Listed below are the density and mean nearest-neighbour distance of 17 crystals of space group R3m. The numbers come from calculations with PET-OMat-S+D3(BJ) as the method and UPET as the code. Mean atomic masses were worked out from the formulas and do not depend on the method of calculation.

| crystal | density (g/cm³) | mean nearest-neighbour distance (Å) | mean atomic mass (u) |
|---|---|---|---|
| K4PbCS | 2.770 | 2.810 | 58.24 |
| Cs4CdAsP | 3.883 | 3.117 | 107.14 |
| MgCdSeS | 4.041 | 2.492 | 61.94 |
| Rb2SI3Br3 | 4.330 | 2.887 | 91.49 |
| Ga2In2AsP3 | 4.732 | 2.441 | 67.12 |
| LiInTe2 | 4.941 | 2.698 | 94.24 |
| Y2ScAlN4 | 5.281 | 2.268 | 38.22 |
| Ga4In3As7 | 5.366 | 2.499 | 81.99 |
| ZnCdSe2 | 5.446 | 2.503 | 83.93 |
| GaInSb2 | 5.566 | 2.703 | 107.02 |
| ZnTe | 5.678 | 2.636 | 96.49 |
| Y2AlGaN4 | 5.912 | 2.233 | 41.32 |
| Zn3GaInO6 | 5.966 | 1.988 | 43.33 |
| BiSbSe2S | 6.531 | 2.808 | 104.15 |
| Bi2Te2Se | 7.804 | 3.022 | 150.43 |
| PtSO | 8.123 | 2.207 | 81.05 |
| Lu2O3 | 9.474 | 2.146 | 79.59 |

As a rule, where the mean atomic mass is higher, the mean nearest-neighbour distance is larger too. Compare Ga4In3As7 with K4PbCS: although Ga4In3As7 has the higher mean atomic mass, 81.99 u as opposed to 58.24 u, its mean nearest-neighbour distance (2.499 Å) is smaller than that of K4PbCS (2.810 Å). The comparison of GaInSb2 with Rb2SI3Br3 shows yet another exception of the same kind. With 107.02 u, GaInSb2 has the higher mean atomic mass (against 91.49 u for Rb2SI3Br3), and still its mean nearest-neighbour distance, 2.703 Å, is smaller than the 2.887 Å obtained for Rb2SI3Br3.

These results say nothing about whether every crystal listed can be made. Some are known only from calculations.